# Exercise: comparing mean nearest-neighbour distance, formation energy and maximum zone-centre phonon frequency without LO shift across crystals of space group P4/mmm that contain sulfur

For this exercise, 18 crystals of space group P4/mmm that contain sulfur were calculated with PBEsol in the unnamed plane-wave code, and the table gives their mean nearest-neighbour distance, formation energy and maximum zone-centre phonon frequency without LO shift. Unlike the other columns, the mean atomic mass comes straight from the formula and not from the calculations.

| crystal | mean nearest-neighbour distance (Å) | formation energy (eV/atom) | mean atomic mass (u) | max. phonon at Γ, no LO shift (cm⁻¹) |
|---|---|---|---|---|
| NaVSO2 | 2.11 | -1.66 | 27.60 | 461.25 |
| NaNbSO2 | 2.22 | -1.98 | 35.99 | 439.89 |
| Mg2ZnCdS4 | 2.61 | -1.00 | 44.33 | 296.45 |
| NaTaSO2 | 2.22 | -2.09 | 53.60 | 499.07 |
| K3Ta2NbS9 | 2.60 | -1.03 | 57.38 | 410.79 |
| Sr6CSN2 | 2.67 | -0.37 | 59.78 | 453.60 |
| Sr6SiSN2 | 2.71 | -0.81 | 61.39 | 438.68 |
| Y4BiSbS4 | 2.83 | -1.36 | 81.46 | 339.54 |
| Ba2FeHgS4 | 2.51 | -1.16 | 82.42 | 357.19 |
| ZnPbSeS | 2.75 | -0.30 | 95.90 | 226.72 |
| La4BiSbS4 | 2.96 | -1.49 | 101.46 | 308.03 |
| ZnHgTeS | 2.73 | -0.08 | 106.41 | 229.49 |
| CdPbSeS | 2.84 | -0.44 | 107.66 | 172.55 |
| Gd4BiSbS4 | 2.85 | -1.39 | 108.80 | 325.38 |
| CaPb3Se2S2 | 2.97 | -0.93 | 110.47 | 175.14 |
| Lu4BiSbS4 | 2.79 | -1.22 | 115.89 | 340.34 |
| HgPbSeS | 2.83 | -0.26 | 129.71 | 169.18 |
| HgPbTeS | 2.91 | -0.24 | 141.86 | 121.27 |

- Looking down the maximum zone-centre phonon frequency without LO shift column, the largest value belongs to NaTaSO2 (499.07 cm⁻¹) and the smallest to HgPbTeS (121.27 cm⁻¹).
- Here the maximum zone-centre phonon frequency without LO shift and the mean atomic mass tend to move in opposite directions.
- A case that runs against it is Lu4BiSbS4, whose maximum zone-centre phonon frequency without LO shift of 340.34 cm⁻¹ exceeds the 226.72 cm⁻¹ of ZnPbSeS, while its mean atomic mass of 115.89 u is higher than the value for ZnPbSeS, 95.90 u.
- Another exception is found when we compare Ba2FeHgS4 with Mg2ZnCdS4. The maximum zone-centre phonon frequency without LO shift of Ba2FeHgS4 is higher, 357.19 cm⁻¹ against 296.45 cm⁻¹, but its mean atomic mass is higher: 82.42 u for Ba2FeHgS4 and 44.33 u for Mg2ZnCdS4.